For 14 crystals of space group Cm that contain selenium, the table gives the density, formation energy and band gap that PBE calculations in the unnamed code yield.

| crystal | density (g/cm³) | formation energy (eV/atom) | band gap (eV) |
|---|---|---|---|
| Zn4Cd2Se3S3 | 4.785 | -0.695 | 1.0 |
| Zn4CdSe2S3 | 4.625 | -0.736 | 1.3 |
| InCd2AgSe4 | 5.385 | -0.511 | 0.0 |
| ZnBe3Te2SeS | 4.604 | -0.552 | 1.6 |
| Zn3Hg2PbSe6 | 6.371 | -0.456 | 1.0 |
| Zn5Se2S3 | 4.496 | -0.769 | 1.5 |
| Ta3Se2S2 | 9.716 | -0.779 | 0.0 |
| Cd5Se2S3 | 4.939 | -0.643 | 0.7 |
| SnPb4Te2Se3 | 7.545 | -0.468 | 0.4 |
| LaScTa2Se8 | 5.718 | -1.011 | 0.6 |
| CdPb3TeSe3 | 7.309 | -0.474 | 0.0 |
| Cd3Te2Se | 5.462 | -0.502 | 0.3 |
| Mg3ZnCd2Hg2Se8 | 5.168 | -0.758 | 0.8 |
| Ta3SeS3 | 9.318 | -0.866 | 0.0 |

- In most cases, a crystal with a higher density shows a smaller band gap.
- The tendency does not hold for SnPb4Te2Se3 and InCd2AgSe4. Although SnPb4Te2Se3 has a higher density (7.545 g/cm³ against 5.385 g/cm³), its band gap is larger than that of InCd2AgSe4 (0.4 eV against 0.0 eV).
- The 6 crystals that contain zinc have a mean band gap of 1.2 eV, the others a mean of 0.2 eV.

Compared with measurements, band gaps from PBE usually come out smaller.